Outward shift of the neighbours and maximum shift of a host atom for a set of point defects in crystals that contain niobium

This table gives calculated values of the outward shift of the neighbours and maximum shift of a host atom for 13 point defects in crystals that contain niobium. The calculations used PBE as implemented in VASP.

| crystal | crystal structure | defect | mean outward shift of neighbours (Å) | max. shift of a host atom (Å) |
|---|---|---|---|---|
| TaNbV2O10 | Pm | V vacancy (4-fold site), cell of 27 atoms | 0.29 | 1.034 |
| KNbO3 | R3m | O vacancy, cell of 34 atoms | 0.34 | 0.376 |
| Na2TaNbO6 | R-3 | Na-on-Nb antisite, cell of 40 atoms | 0.16 | 0.376 |
| TaNbP2O10 | P4mm | Ta-on-P antisite, cell of 28 atoms | 0.29 | 0.338 |
| Y2TaNbO8 | C2 | Y vacancy (site 1 of 2), cell of 23 atoms | 0.17 | 0.266 |
| Zr3NbN4 | I4/mmm | Zr vacancy (site 3 of 3), cell of 31 atoms | 0.06 | 0.129 |
| NbAlRu2 | P4/mmm | Ru-on-Nb antisite, cell of 32 atoms | 0.03 | 0.125 |
| NaLiNb2O6 | R3 | Na-on-Li antisite, cell of 40 atoms | 0.07 | 0.123 |
| Ba2LaNbO6 | C2/m | O vacancy (3-fold site), cell of 29 atoms | 0.11 | 0.112 |
| NbSi2 | P6_222 | Si vacancy, cell of 26 atoms | -0.02 | 0.096 |
| TaNbP2 | Cm | Nb vacancy (site 1 of 2), cell of 23 atoms | -0.03 | 0.076 |
| Nb3Ga | Pm-3n | Ga-on-Nb antisite, cell of 32 atoms | 0.03 | 0.061 |
| TaNbB2O8 | I-4m2 | Ta-on-Nb antisite, cell of 48 atoms | 0.00 | 0.002 |

Of the crystals in the table, the O vacancy in KNbO3 has the largest outward shift of the neighbours at 0.34 Å, and the Nb vacancy in TaNbP2 has the smallest, at -0.03 Å. The outward shift of the neighbours generally follows the maximum shift of a host atom. A larger maximum shift of a host atom usually comes with a larger outward shift of the neighbours, though not in every case. One counterexample is the Zr vacancy in Zr3NbN4, whose maximum shift of a host atom of 0.129 Å is larger than that of the O vacancy in Ba2LaNbO6 (0.112 Å), although its outward shift of the neighbours, 0.06 Å, is smaller than the 0.11 Å of the O vacancy in Ba2LaNbO6. A mean outward shift of the neighbours of 0.18 Å is found for the 8 crystals that contain oxygen, against 0.01 Å for all other entries.